**Minimum direct gap and mean nearest-neighbour distance of films with (100) faces**

Below are minimum direct gap and mean nearest-neighbour distance of 8 films with (100) faces. All values were calculated in Quantum ESPRESSO with PBEsol.

| crystal | crystal structure | film | minimum direct gap (eV) | mean nearest-neighbour distance (Å) |
|---|---|---|---|---|
| CdAg2SiTe4(100) | I-42m | 9.4 Å | 0.608 | 2.602 |
| Al3GaInAs5(100) | Imm2 | 8.1 Å | 1.216 | 2.460 |
| Al3AsP2(100) | – | 8 Å, As at the surface | 1.487 | 2.354 |
| Al2BSbAs2(100) | Imm2 | 7.8 Å | 0.680 | 2.227 |
| Ga2PN(100) | Pmn2_1 | 5.2 Å | 1.564 | 1.999 |
| HfTiO4(100) | P-42_1m | 7.1 Å | 2.686 | 1.906 |
| TaNbO5(100) | Pmn2_1 | 3.8 Å | 2.912 | 1.845 |
| Ba2CaB2O6(100) | C2/m | 8.4 Å | 3.081 | 1.705 |

The minimum direct gap is largest for Ba2CaB2O6(100) (3.081 eV) and smallest for CdAg2SiTe4(100) (0.608 eV). A larger mean nearest-neighbour distance tends to go with a smaller minimum direct gap, with some exceptions. The trend does not hold for Al3GaInAs5(100) and Al2BSbAs2(100). Al3GaInAs5(100) has the larger mean nearest-neighbour distance, 2.460 Å against 2.227 Å, but its minimum direct gap is larger, 1.216 eV against 0.680 eV. Mean minimum direct gap: 2.893 eV for the 3 crystals that contain oxygen, 1.111 eV for the rest.